The lattice parameter b, shear modulus and formation energy of crystals of space group P-1 that contain oxygen

Below you will find 10 crystals of space group P-1 that contain oxygen. Their lattice parameter b, shear modulus and formation energy were calculated with MACE-MPA-0, and MACE 0.3.16 was the program used.

| crystal | b (Å) | shear modulus (GPa) | formation energy (eV/atom) |
|---|---|---|---|
| Y5Al3O12 | 5.582 | 85 | -3.4412 |
| HfSi2GeO8 | 5.254 | 144 | -2.6791 |
| ZrSi2GeO8 | 5.260 | 134 | -2.6057 |
| TiSi2GeO8 | 5.194 | 157 | -2.5971 |
| ZnAl3GaCdO8 | 5.881 | 80 | -2.3157 |
| Si2GeSnO8 | 5.252 | 146 | -2.2226 |
| LiZnP2HO7 | 6.478 | 28 | -2.1414 |
| KBaNaSnO4 | 6.963 | 28 | -1.8883 |
| BiSbP2O10 | 5.578 | 38 | -1.7876 |
| Rb4GeO4 | 7.129 | 9 | -1.7142 |

Next, compare lattice parameter b and shear modulus. In this table, a larger lattice parameter b usually goes along with a lower shear modulus. Exceptions do occur, such as Y5Al3O12 compared with BiSbP2O10. With 5.582 Å against 5.578 Å, Y5Al3O12 has the larger lattice parameter b, but its shear modulus (85 GPa) is higher than that of BiSbP2O10 (38 GPa). Consider the series TiSi2GeO8 157 GPa, ZrSi2GeO8 134 GPa, HfSi2GeO8 144 GPa. From one crystal to the next, a single element is replaced by the one below it in the same group, yet the shear modulus follows no single direction.